Each of the 9 crystals that contain lithium in this table has its band gap, density, formation energy and mean nearest-neighbour distance from a PBE calculation run in the unnamed plane-wave code.

```
crystal     structure  band gap (eV)  density (g/cm³)  formation energy (eV/atom)  mean nearest-neighbour distance (Å)
NaLiTaNbO6         R3          3.290              5.7                      -2.590                               1.9797
LiAlO2       P6_3/mmc          3.926              2.7                      -2.502                               1.8051
BaLiLaTeO6      F-43m          3.054              6.4                      -2.232                               2.1394
Li2NbSbO6         R-3          2.685              5.0                      -2.083                               1.9861
LiIn2CuS4         I-4          0.733              3.9                      -0.724                               2.3906
Na2LiTlTe3     P4/mmm          0.000              4.4                      -0.503                               3.0688
Li2Pd3Se8S       R-3m          0.000              5.4                      -0.310                               2.5307
LiRuSn4        I4/mcm          0.000              7.6                      -0.246                               2.8240
Li4Mg3Hg        Im-3m          0.000              3.2                      -0.152                               2.9255
```

At the top stands Na2LiTlTe3, whose mean nearest-neighbour distance of 3.0688 Å is the largest in the table. At the other end lies LiAlO2, at 1.8051 Å. In most rows, mean nearest-neighbour distance and band gap pull in opposite directions: a larger mean nearest-neighbour distance usually comes with a smaller band gap. BaLiLaTeO6 and Li2NbSbO6 do not fit the pattern. The mean nearest-neighbour distance of BaLiLaTeO6, 2.1394 Å, is larger than that of Li2NbSbO6, 1.9861 Å, but its band gap is larger: 3.054 eV versus 2.685 eV.